# Computed band gap and effective hole mass for crystals that contain selenium

For this numerical experiment the band gap and effective hole mass of 7 crystals that contain selenium were calculated with r2SCAN, using GPAW, and the results are collected in the following table. The crystal structures were taken from an earlier relaxation with r2SCAN+rVV10. Unlike the other columns, the mean atomic mass was not calculated but derived from the formula of each crystal.

```
crystal            mean atomic mass (u)  band gap (eV)  hole mass (mₑ)
Mo4TeSe3S4 (Pm)                    73.0            0.9            0.96
GeSe (Pnma)                        75.8            1.0            1.16
Ge4TeSe3 (P2_1/m)                  81.9            0.9            0.46
PtSnSe2S2 (Pm)                     89.3            0.9            0.55
Ge4Te3Se (Pm)                      94.0            0.3            0.13
MoTeSe (Cm)                       100.8            0.8            1.37
Sn2TeSe (Pmn2_1)                  111.0            0.6            0.19
```

Crystals with a larger band gap tend to have a lower mean atomic mass, although the trend is not strict. An exception to the trend appears when GeSe is compared with Mo4TeSe3S4. The band gap of GeSe, 1.0 eV, is larger than that of Mo4TeSe3S4, 0.9 eV, and still its mean atomic mass is higher, 75.8 u against 73.0 u.